The maximum shift of a host atom and maximum gap near the Fermi level of point defects in crystals that contain chromium from calculation

Table 1 lists the maximum shift of a host atom and maximum gap near the Fermi level of 10 point defects in crystals that contain chromium. I calculated all values with r2SCAN in the unnamed code.

| crystal | crystal structure | defect | max. shift of a host atom (Å) | max. gap near the Fermi level (eV) |
|---|---|---|---|---|
| CrFeO3 | R-3 | Cr vacancy, cell of 39 atoms | 0.21 | 0.5 |
| CrF3 | R-3c | F vacancy, cell of 31 atoms | 0.07 | 0.5 |
| CrCuS2 | R3m | S interstitial, cell of 29 atoms | 0.62 | 0.6 |
| LiCr3O8 | Pnnm | O vacancy (site 1 of 3), cell of 47 atoms | 0.55 | 0.7 |
| LiCrSi2O6 | C2/c | Si vacancy, cell of 39 atoms | 1.67 | 0.8 |
| MnCr2O4 | spinel | Cr vacancy, cell of 27 atoms | 0.30 | 1.3 |
| Sr2CrClO4 | Pbcm | C interstitial, cell of 33 atoms | 0.96 | 1.3 |
| CrPb2O5 | C2/m | Pb vacancy (3-fold site), cell of 31 atoms | 0.91 | 1.5 |
| ZnCr2O4 | I4_1/amd | O vacancy, cell of 27 atoms | 0.32 | 1.8 |
| KCrO2 | C2/m | K vacancy, cell of 31 atoms | 0.15 | 2.4 |

In this table I find no clear relation between the maximum shift of a host atom and the maximum gap near the Fermi level.